Computed band gaps for crystals that contain selenium

The table below lists the band gaps of 9 crystals that contain selenium, calculated with vdW-DF-cx in Quantum ESPRESSO. Structural relaxation preceded the calculations and was carried out with PBE. The chemical formula fixes the mean atomic mass, so this quantity requires no calculation.

```
crystal            mean atomic mass (u)  band gap (eV)
Pb2TeSe (R-3m)                      155          0.614
Sn2TeSe (R-3m)                      111          0.000
Zn2CdHgSe4 (P3m1)                    95          0.000
Zr3HfSe8 (P1)                        90          0.380
Zn7Te5Se2 (R3m)                      90          0.439
Zn2TeSe (P3m1)                       84          0.338
Nb2Mo2Se5S (Pm)                      80          0.000
Zn6Te3Se2S (P31m)                    80          0.280
Zn6Te3SeS2 (P31m)                    77          0.214
```

For the crystals listed, the mean atomic mass varies without any clear dependence on the band gap. The 6 crystals that contain tellurium have a mean band gap of 0.314 eV, compared with 0.127 eV for the rest.